**Calculated lattice parameter b and effective electron mass of crystals of space group I2_12_12_1 that contain sulfur**

The table contains 6 crystals of space group I2_12_12_1 that contain sulfur. For each crystal it shows the lattice parameter b and effective electron mass, calculated with PBEsol in GPAW.

```
crystal	b (Å)	electron mass (mₑ)
GeSeS	5.77	0.49
LiGaSeS	5.81	0.28
GaCuSeS	5.46	0.07
AlAgSeS	5.84	0.17
Zn2HgS3	6.58	0.10
GaAgSeS	5.88	0.08
```

The effective electron mass does not follow the lattice parameter b in any clear way for these crystals. GeSeS and LiGaSeS have nearly the same lattice parameter b (5.77 Å and 5.81 Å), but clearly different effective electron masses (0.49 mₑ and 0.28 mₑ).